The 20 films with (11-20) faces in the table below are compared by their mean nearest-neighbour distance and surface energy. Every entry is a calculated value, obtained with Stillinger-Weber as implemented in LAMMPS 22 Jul 2025.

| crystal | crystal structure | film | mean nearest-neighbour distance (Å) | surface energy (J/m²) |
|---|---|---|---|---|
| Zn2TeS(11-20) | R3m | 8.2 Å | 2.430 | 0.796 |
| ZnHgS2(11-20) | R3m | 7.9 Å | 2.390 | 0.869 |
| ZnHgTeSe(11-20) | P3m1 | 10.8 Å | 2.550 | 0.627 |
| ZnTe(11-20) | wurtzite | 6.4 Å | 2.642 | 0.720 |
| Cd2HgSeS2(11-20) | P3m1 | 8.5 Å | 2.543 | 0.779 |
| CdZnS2(11-20) | R3m | 9.9 Å | 2.387 | 1.009 |
| GaN(11-20) | wurtzite | 14.3 Å | 1.954 | 2.416 |
| ZnCdTe2(11-20) | R3m | 9.0 Å | 2.681 | 0.630 |
| ZnSe(11-20) | wurtzite | 8.1 Å | 2.455 | 0.950 |
| CdHgSeS(11-20) | R3m | 8.4 Å | 2.550 | 0.716 |
| ZnS(11-20) | R3m | 7.7 Å | 2.339 | 1.191 |
| Cd3SeS2(11-20) | P3m1 | 8.5 Å | 2.540 | 0.861 |
| Zn3SeS2(11-20) | R3m | 7.7 Å | 2.363 | 1.086 |
| CdS(11-20) | wurtzite | 12.6 Å | 2.526 | 0.919 |
| Zn5Te4Se(11-20) | R3m | 8.5 Å | 2.584 | 0.732 |
| HgCdTe2(11-20) | R3m | 9.4 Å | 2.799 | 0.505 |
| Zn3CdS4(11-20) | P3m1 | 9.8 Å | 2.357 | 1.082 |
| ZnCdTeSe(11-20) | R3m | 10.9 Å | 2.546 | 0.748 |
| Zn4CdSeS4(11-20) | R3m | 7.9 Å | 2.372 | 1.026 |
| ZnHgTeS(11-20) | R3m | 8.6 Å | 2.474 | 0.683 |

Broadly speaking, mean nearest-neighbour distance and surface energy move in opposite directions in this table. The trend fails for ZnCdTeSe(11-20) against ZnHgTeS(11-20): ZnCdTeSe(11-20) leads in mean nearest-neighbour distance (2.546 Å against 2.474 Å), but its surface energy is higher (0.748 J/m² against 0.683 J/m²).

Also at odds with the trend are CdS(11-20) and Zn2TeS(11-20). The mean nearest-neighbour distance of CdS(11-20), 2.526 Å, is larger than that of Zn2TeS(11-20), 2.430 Å, whereas the surface energy of CdS(11-20), 0.919 J/m², is higher than the 0.796 J/m² found for Zn2TeS(11-20). The largest mean nearest-neighbour distance in the table belongs to HgCdTe2(11-20) (2.799 Å), the smallest to GaN(11-20) (1.954 Å).